We calculated the band gaps of 11 crystals of four elements with r2SCAN+D3(BJ), using GPAW. The results are collected in the table. All calculations started from structures that had been relaxed with r2SCAN. The column for mean atomic mass came from the formula alone, not from the calculations.

| crystal | structure | mean atomic mass (u) | band gap (eV) |
|---|---|---|---|
| Al2TeSeS | Cc | 58.5 | 3.0 |
| CaCu2GeSe4 | I-42m | 69.5 | 1.0 |
| InCuSeS | I2_12_12_1 | 72.3 | 0.2 |
| AlIn3SbP3 | Amm2 | 73.3 | 0.7 |
| NaMg2AlTe4 | I-42m | 76.1 | 2.9 |
| Ga4Sb2AsP | Pm | 78.5 | 0.0 |
| SrGeTeSe6 | P312 | 84.6 | 0.0 |
| GaAgHg2S4 | I-42m | 88.4 | 0.6 |
| In4SbAsP2 | P-4m2 | 89.7 | 0.2 |
| GaIn2BiP2 | P3m1 | 95.0 | 0.0 |
| Ga2In2Sb3As | Pmm2 | 101.2 | 0.0 |

In most cases, the crystals with the higher mean atomic mass showed the smaller band gap. Comparing In4SbAsP2 with Ga4Sb2AsP gave an exception. In4SbAsP2 had a higher mean atomic mass, 89.7 u against 78.5 u, and still a band gap that was larger, 0.2 eV against 0.0 eV.